Crystals of space group P3m1 that contain carbon: density and volume per atom

This data set contains 12 crystals of space group P3m1 that contain carbon. For each, CP2K with PBE provides the calculated density and volume per atom.

| crystal | density (g/cm³) | volume per atom (Å³) |
|---|---|---|
| ZrSi3Ge2C2 | 4.73 | 15.133 |
| Si5Ge3C4 | 3.84 | 14.628 |
| Hf3Nb3Al2C4 | 8.86 | 14.316 |
| AlWMoC | 9.99 | 13.245 |
| VWMoC | 10.81 | 13.166 |
| Hf2MoCN2 | 11.91 | 11.451 |
| HfNbWC3 | 12.12 | 11.219 |
| Nb2WCN2 | 10.50 | 10.802 |
| HfTi2CN2 | 8.24 | 10.558 |
| TiTaWC3 | 11.77 | 10.547 |
| HfVWC3 | 11.84 | 10.501 |
| Ta2VCN2 | 12.11 | 10.351 |

The volume per atom and the density tend to move in opposite directions: a larger volume per atom usually comes with a lower density. Compare VWMoC with HfTi2CN2: VWMoC has a larger volume per atom (13.166 Å³ against 10.558 Å³), and still its density is higher (10.81 g/cm³ against 8.24 g/cm³). Although VWMoC has the larger volume per atom, it is denser than HfTi2CN2, because its atoms are heavier on average: 86 u against 52 u. The density ranges from 3.84 g/cm³ for Si5Ge3C4 to 12.12 g/cm³ for HfNbWC3.

Volumes from PBE usually come out slightly larger than measured, which makes the densities slightly too low.